For 10 films that contain calcium, we compute the mean nearest-neighbour distance and surface energy with PET-OMat-S, using UPET 0.3.1, and collect the results in the table below.

| crystal | crystal structure | film | mean nearest-neighbour distance (Å) | surface energy (J/m²) |
|---|---|---|---|---|
| CaNi2Si(10-10) | P6_3/mmc | 6.8 Å | 2.443 | 1.59 |
| CaGa2(10-10) | P6_3/mmc | 7.8 Å | 2.862 | 1.17 |
| Ca2Pd2Ge(100) | Fdd2 | 4.9 Å | 2.659 | 0.97 |
| CaPd2P2(100) | I4/mmm | 4.1 Å | 2.398 | 0.84 |
| CaPd2As2(100) | I4/mmm | 6.5 Å | 2.600 | 0.68 |
| Ca2GaAg(010) | Amm2 | 6.1 Å | 2.952 | 0.60 |
| CaHfZnIr(110) | F-43m | 9.4 Å | 2.720 | 0.55 |
| CaPbTe2(11-20) | R-3m | 6.8 Å | 3.146 | 0.52 |
| CaMoO4(001) | I4_1/a | 8.7 Å | 1.884 | 0.38 |
| CaGa2C2(110) | P2/m | 7.7 Å | 2.052 | 0.33 |

Of all the crystals here, CaNi2Si(10-10) shows the highest surface energy, at 1.59 J/m², while CaGa2C2(110) shows the lowest surface energy, at 0.33 J/m². For this set of crystals, knowing the mean nearest-neighbour distance tells us little about the surface energy. With a mean nearest-neighbour distance of 2.443 Å for CaNi2Si(10-10) and 2.398 Å for CaPd2P2(100), the two crystals are almost equal in this respect, yet the surface energy is 1.59 J/m² for CaNi2Si(10-10) and 0.84 J/m² for CaPd2P2(100).